Table of mean nearest-neighbour distance and band gap for crystals of space group R3m that contain chlorine

The mean nearest-neighbour distance and band gap in this table were calculated for 10 crystals of space group R3m that contain chlorine with PBEsol. The calculations were run in VASP 6.6.1.

```
crystal        mean nearest-neighbour distance (Å)  band gap (eV)
ZnCdAsCl                                    2.5016           0.00
GaAuNCl                                     2.3480           0.00
Cd2PCl                                      2.5242           0.00
Na2Hf3Cl8                                   2.5784           0.30
LiInAsCl                                    2.5392           0.89
SrSnPCl                                     2.7942           1.22
BaSrNCl                                     2.7710           1.46
CsPbCl3                                     3.0268           1.84
Cs2CdPbBr3Cl3                               2.9063           2.02
NaLiBrCl                                    2.6922           4.48
```

- Of all entries, GaAuNCl has the smallest mean nearest-neighbour distance at 2.3480 Å, and CsPbCl3 the largest at 3.0268 Å.
- In general, the mean nearest-neighbour distance tends to be larger where the band gap is larger, though not in every case.
- Not every pair follows the pattern. For NaLiBrCl and SrSnPCl, the band gaps are 4.48 eV and 1.22 eV, so NaLiBrCl has the larger band gap, yet the mean nearest-neighbour distances are 2.6922 Å and 2.7942 Å, and the mean nearest-neighbour distance of NaLiBrCl is the smaller one.